For 10 films that contain silicon, the surface energy relative to the bulk and H2, minimum direct gap and electron affinity were calculated with PBE using Quantum ESPRESSO, and the results are collected in the table.

```
crystal        crystal structure              film  surface energy against bulk and H2 (J/m²)  minimum direct gap (eV)  electron affinity (eV)
Si3Sn(11-20)                P3m1   4.1 Å, H-capped                                        0.1                    2.967                     2.9
SiGe3(11-20)                P3m1   4.0 Å, H-capped                                        0.2                    2.923                     2.9
Si7Ge(010)                  Cmm2   4.7 Å, H-capped                                        0.4                    1.848                     4.0
SiC(110)             zinc blende  18.6 Å, H-capped                                       −0.1                    1.636                     3.5
SiGe5(100)                 I-4m2   6.1 Å, H-capped                                        0.3                    1.430                     3.4
SiGe(110)            zinc blende   9.9 Å, H-capped                                        0.2                    1.124                     3.4
SiSn(100)                   Pmm2  10.7 Å, H-capped                                        0.2                    0.831                     3.7
SiGeSn2(110)                C2/m  12.2 Å, H-capped                                        0.4                    0.767                     4.0
Si3Ge(010)                  Imm2  19.3 Å, H-capped                                        0.2                    0.570                     4.0
Si2GeSn3(010)               Imm2   8.6 Å, H-capped                                        0.3                    0.185                     4.1
```

The electron affinity and the minimum direct gap mostly ran in opposite directions: crystals with a larger electron affinity generally showed a smaller minimum direct gap. The tendency did not hold for Si7Ge(010) and SiGe(110). Although the electron affinity of Si7Ge(010) was larger (4.0 eV, compared with 3.4 eV), its minimum direct gap came out larger (1.848 eV, compared with 1.124 eV).